**Calculated longitudinal speed of sound, Debye temperature and volume per atom for a set of crystals of two elements**

The table below collects the longitudinal speed of sound, Debye temperature and volume per atom of 7 crystals of two elements, all of which were calculated at the PBE+D3(BJ) level with VASP.

| crystal | longitudinal speed of sound (km/s) | elastic Debye temperature (K) | volume per atom (Å³) |
|---|---|---|---|
| BiSe (P2_1/c) | 2.430 | 129.3 | 29.696 |
| BaCl2 (P-62m) | 3.763 | 210.4 | 29.221 |
| InP (wurtzite) | 4.737 | 288.6 | 25.587 |
| SnS2 (Fd-3m) | 4.264 | 293.1 | 23.103 |
| AlP (zinc blende) | 7.992 | 542.6 | 20.236 |
| HfS2 (Pa-3) | 5.011 | 302.9 | 20.161 |
| InN (rock salt) | 6.059 | 496.0 | 12.730 |

In most of these crystals a higher Debye temperature is matched by a smaller volume per atom, although this holds as a tendency rather than a rule. A counterexample is provided by AlP, whose Debye temperature is higher than that of HfS2 (542.6 K against 302.9 K) while its volume per atom is larger (20.236 Å³ against 20.161 Å³).